## Computed density of states near the Fermi level, maximum atomic spin moment and degree of spin polarisation near the Fermi level for a set of crystals of space group R3

This table gives calculated density of states near the Fermi level, maximum atomic spin moment and degree of spin polarisation near the Fermi level for 8 crystals of space group R3. The method is PBE, and the program is CP2K. All calculations start from structures that had been relaxed with PBEsol. Unlike the other columns, the mean atomic mass comes from the chemical formula, not from the calculations.

\begin{tabular}{lrrrr}
\hline
crystal & DOS within 0.2 eV of the Fermi level (states/eV per atom) & max. spin moment of an atom (μB) & degree of spin polarisation (\%) & mean atomic mass (u) \\
\hline
Mn2FeAuO6 & 0.3 & 3.8 & 100 & 46 \\
TaCr2AlSe6 & 0.4 & 3.2 & 3 & 79 \\
TiMn2BiO6 & 0.4 & 4.6 & 100 & 46 \\
VAl2BiO6 & 0.5 & 2.1 & 100 & 41 \\
Mn3MoGe4 & 0.5 & 2.4 & 14 & 69 \\
Mn3FeSi4 & 0.6 & 1.0 & 57 & 42 \\
Co3MoGe4 & 0.8 & 0.5 & 14 & 70 \\
CrCo3Si4 & 0.8 & 0.6 & 19 & 43 \\
\hline
\end{tabular}

Averaged over the 3 crystals that contain oxygen, the degree of spin polarisation near the Fermi level is 100 %. For the remaining crystals it is 21 %. There is a tendency for the degree of spin polarisation near the Fermi level to be lower in crystals whose mean atomic mass is higher. Compare Mn2FeAuO6 with Mn3FeSi4: a higher mean atomic mass for Mn2FeAuO6 (46 u against 42 u) comes with a higher degree of spin polarisation near the Fermi level (100 % against 57 %). Calculations of this kind do not show whether all of these crystals can be made. Some of them exist only on paper.